## Results for crystals that contain silicon: mean nearest-neighbour distance and bulk modulus

Using PET-OMAD-S in UPET, we computed the mean nearest-neighbour distance and bulk modulus of 15 crystals that contain silicon. The table summarizes these results.

| crystal | structure | mean nearest-neighbour distance (Å) | bulk modulus (GPa) |
|---|---|---|---|
| BaSrSi4 | I-4m2 | 2.632 | 50.6 |
| Ta2Pt6Si | P-6 | 2.607 | 236.2 |
| Zr2Hf2Si4SeS3 | I4mm | 2.598 | 130.5 |
| W3Si5Ge | Fmm2 | 2.592 | 210.3 |
| WMoSi4 | C2/m | 2.592 | 208.2 |
| Ta2NbSi6 | C222 | 2.565 | 173.3 |
| ZrPdSi2 | Pmn2_1 | 2.562 | 150.8 |
| Hf3TiAlSi3 | Pm | 2.555 | 135.3 |
| Sc3CuAu2Si3 | Amm2 | 2.553 | 119.6 |
| ZrNb2PdSi4 | Pm | 2.508 | 160.9 |
| Ti3NbSi4 | Pm | 2.475 | 151.6 |
| Si5Ge6Sn | Pm | 2.408 | 70.5 |
| HfNb3Si2C6 | P3m1 | 1.992 | 188.9 |
| Si2SnC3 | Cmc2_1 | 1.935 | 184.0 |
| NaLiSi2Ge2N6 | Cm | 1.821 | 149.5 |

We find no clear trend between the bulk modulus and the mean nearest-neighbour distance. Among these crystals, the bulk modulus is highest for Ta2Pt6Si (236.2 GPa). It is lowest for BaSrSi4 (50.6 GPa).

These calculations do not show whether all of these crystals can be made. Some exist only on paper.